For 6 crystals of space group Cmc2_1, the band gap and formation energy given here were calculated with LDA, using Quantum ESPRESSO 7.5. No calculation enters the mean atomic mass, which is determined by the formula of each crystal.

```
crystal   band gap (eV)  formation energy (eV/atom)  mean atomic mass (u)
LiSi2N3            4.97                     -1.5017                 17.52
Na2SiO3            4.03                     -2.6442                 20.34
LaTaO4             3.29                     -3.5927                 63.98
Na2GeO3            3.14                     -2.0285                 27.77
MgTiSnO5           3.06                     -2.7656                 33.86
LaSbO4             2.42                     -2.6565                 54.11
```

- Crystals with a higher formation energy tend, on the whole, to have a lower mean atomic mass.
- Na2GeO3 and Na2SiO3 illustrate that the relation is not strict: Na2GeO3 has the higher formation energy of the two (-2.0285 eV/atom against -2.6442 eV/atom), yet the higher mean atomic mass (27.77 u against 20.34 u).
- The highest formation energy in the table belongs to LiSi2N3 (-1.5017 eV/atom), the lowest to LaTaO4 (-3.5927 eV/atom).
- The formation energy hardly distinguishes Na2SiO3 (-2.6442 eV/atom) from LaSbO4 (-2.6565 eV/atom), whereas the mean atomic mass does, being 20.34 u for the former and 54.11 u for the latter.